# Computed layer spacing and mean nearest-neighbour distance of sheets that contain bromine

This page collects calculated values of layer spacing and mean nearest-neighbour distance for 8 sheets that contain bromine. All calculations were carried out in UPET with PET-MAD-S 1.6+D3(BJ).

| crystal | form | layer spacing (Å) | mean nearest-neighbour distance (Å) |
|---|---|---|---|
| BiSbBr6 | 2 layers | 6.378 | 2.8267 |
| SbBr3 | 2 layers | 6.348 | 2.8170 |
| Ag2IBr | turned 180°, I over a hollow | 7.090 | 2.7750 |
| InBr3 | 2 layers | 6.319 | 2.6886 |
| ZnGeBr6 | 3 layers | 6.148 | 2.5149 |
| As4P3Br3 | 2 layers | 5.994 | 2.4798 |
| Hf2IBrN2 | parallel, I over Br | 10.544 | 2.4130 |
| Zn2PBr | 3 layers | 6.826 | 2.3530 |

The largest mean nearest-neighbour distance in the table belongs to BiSbBr6 (2.8267 Å), and the smallest to Zn2PBr (2.3530 Å). Within this table, knowing the mean nearest-neighbour distance of a crystal gives little indication of its layer spacing.